Here are the calculated density and mean nearest-neighbour distance of 15 crystals that contain cadmium. Method: PBEsol, run in VASP.

\begin{tabular}{lrrr}
\hline
crystal & structure & density (g/cm³) & mean nearest-neighbour distance (Å) \\
\hline
CdPd2 & P6\_3/mmc & 10.75 & 2.74 \\
CdPb & P4/mmm & 10.22 & 3.29 \\
HfCdO3 & R32 & 8.65 & 2.10 \\
Cd4Te2SeS & P4/mmm & 6.98 & 2.89 \\
CdHgTeSe & P222\_1 & 6.86 & 2.70 \\
Zn2Cd2Ge3SnO12 & R3 & 6.65 & 1.96 \\
CdCu2O3 & P6\_3mc & 6.29 & 1.97 \\
Ba3CdO4 & Amm2 & 6.24 & 2.45 \\
Mg2ZnCd3Se6 & P2/m & 5.97 & 2.66 \\
ZnCd3Te4 & Amm2 & 5.82 & 2.72 \\
MgCdCuO3 & Cmcm & 5.64 & 2.01 \\
CdAg2SiSe4 & I-4 & 5.57 & 2.42 \\
ZnCdSe2 & R3m & 5.52 & 2.49 \\
Zn3CdSe4 & P-4m2 & 5.45 & 2.47 \\
Na2CdFeAs2 & P-4m2 & 4.88 & 2.77 \\
\hline
\end{tabular}

In density, Na2CdFeAs2 sits at the bottom with 4.88 g/cm³. CdPd2 sits at the top with 10.75 g/cm³. The density and the mean nearest-neighbour distance show no clear relation in this table.